Collected here are the formation energy and maximum atomic spin moment of 11 crystals of space group I4/mmm, as obtained from PBE+U calculations in VASP.

| crystal | formation energy (eV/atom) | max. spin moment of an atom (μB) |
|---|---|---|
| Gd2Cu4Au2As5 | -0.36 | 6.9 |
| GdCr4Al8 | -0.20 | 6.9 |
| Co6SnO8 | -1.28 | 2.6 |
| Gd2Ga10Pd | -0.41 | 6.9 |
| Sr2MnSbO6 | -2.57 | 3.8 |
| Rb2FeAgF6 | -2.59 | 4.4 |
| SrCa2Co2O6 | -2.35 | 2.8 |
| Gd2Ga10Ni | -0.38 | 6.9 |
| La4Co2NiO10 | -2.76 | 1.6 |
| Ba2CrWO6 | -2.74 | 3.7 |
| Ca5Cr2BiO10 | -2.71 | 2.5 |

Of all the entries, GdCr4Al8 reaches the highest formation energy and La4Co2NiO10 the lowest formation energy, at -0.20 eV/atom and -2.76 eV/atom respectively. On the whole, a higher formation energy goes with a larger maximum atomic spin moment in this table. Co6SnO8 and Rb2FeAgF6 run against this tendency: the formation energy of Co6SnO8 is higher (-1.28 eV/atom against -2.59 eV/atom), yet its maximum atomic spin moment is smaller (2.6 μB against 4.4 μB).

These calculations leave open whether each crystal can be made. Several may exist only on paper.